The table below gives the elastic constant C13, elastic constant C33, elastic constant C44 and band gap of 7 crystals that contain aluminium. All values were obtained from LDA calculations carried out in GPAW 26.7.0.

| crystal | structure | C13 (GPa) | C33 (GPa) | C44 (GPa) | band gap (eV) |
|---|---|---|---|---|---|
| Al2CuRh | P4/mmm | 151.86 | 218.0 | 112 | 0.00 |
| AlBAs2 | R3m | 46.93 | 240.0 | 53 | 0.33 |
| AlGaBAs3 | P3m1 | 46.34 | 207.7 | 45 | 0.32 |
| AlCuO2 | R-3m | 108.24 | 637.0 | 40 | 2.12 |
| Al3As2P | P3m1 | 42.86 | 155.6 | 38 | 1.24 |
| AlP | wurtzite | 47.82 | 178.6 | 37 | 1.79 |
| LiAlSe2 | R-3m | 22.39 | 88.7 | 32 | 1.42 |

In general, the elastic constant C44 tends to be lower where the band gap is larger. The comparison of AlCuO2 with LiAlSe2 runs counter to this trend. Although AlCuO2 has the larger band gap of the two (2.12 eV against 1.42 eV), its elastic constant C44 is higher (40 GPa against 32 GPa). AlCuO2 shows the largest band gap (2.12 eV) and Al2CuRh the smallest (0.00 eV).